This table collects PBEsol+U results for the minimum direct gaps of 16 crystals that contain titanium. I performed the calculations with Quantum ESPRESSO. The structures used here had been relaxed beforehand with PBE, a different method. I list the mean atomic mass for reference. It follows from the chemical formula rather than from the calculations.

```
crystal	mean atomic mass (u)	minimum direct gap (eV)
TiGeO4 (Cmmm)	30.7	1.458
Ti3GeO8 (Cmmm)	28.7	1.725
TiGeO4 (P-42_1m)	30.7	1.808
TiSiO4 (I4_1md)	23.3	1.977
TiMnO3 (R3c)	30.2	2.113
Hf2TiPb3O9 (P4/mmm)	78.0	2.195
BaSrTi2O6 (P4/mmm)	41.7	2.410
Ca2ZrTiO6 (Fm-3m)	31.5	2.582
TiGeO3 (Amm2)	33.7	2.599
BaSrTi2O6 (Amm2)	41.7	2.675
HfTiSi2N4O2 (P1)	37.1	2.704
TiO2 (I4_1/amd)	26.6	2.740
Li2TiO3 (C2/c)	18.3	2.856
Zr2HfTiO8 (Pm)	44.7	3.162
TiO2 (Pnma)	26.6	3.430
Hf3TiO8 (P-43m)	59.3	3.856
```

In terms of minimum direct gap, Hf3TiO8 (3.856 eV) and TiGeO4 (Cmmm) (1.458 eV) mark the two ends of the set. Sorting the crystals by minimum direct gap reveals no clear pattern in the mean atomic mass.